**Crystals of three elements: elastic constant C13 and shear modulus**

The table below lists elastic constant C13 and shear modulus for 12 crystals of three elements. All values were calculated with r2SCAN in the unnamed plane-wave code.

| crystal | structure | C13 (GPa) | shear modulus (GPa) |
|---|---|---|---|
| AlCuRu2 | I-4m2 | 213.2 | 67.82 |
| AlGaO3 | R32 | 131.1 | 129.22 |
| ZrTaSi2 | R-3m | 115.5 | 63.68 |
| ScIn5N6 | P31m | 98.8 | 53.55 |
| InAlN2 | R-3m | 92.0 | 140.27 |
| Zn2SeO | P-4m2 | 79.2 | 34.14 |
| TiAlCu | P3m1 | 71.4 | 52.40 |
| HfZn2Ga | P4/mmm | 70.7 | 76.01 |
| MgHgS2 | P4/mmm | 63.5 | 30.36 |
| HfZn3Ga3 | R-3m | 38.3 | 51.73 |
| CoPtH6 | R-3 | 36.8 | 35.05 |
| Al2HgTe4 | P-42m | 22.9 | 17.29 |

Crystals with a higher elastic constant C13 mostly have a higher shear modulus as well. It is a tendency, not a strict rule. AlCuRu2 is one case that doesn't fit. Its elastic constant C13 of 213.2 GPa is higher than the 92.0 GPa of InAlN2. Its shear modulus of 67.82 GPa is lower than the 140.27 GPa of InAlN2. The elastic constant C13 of AlCuRu2 is the highest here, 213.2 GPa. The elastic constant C13 of Al2HgTe4 is the lowest, 22.9 GPa.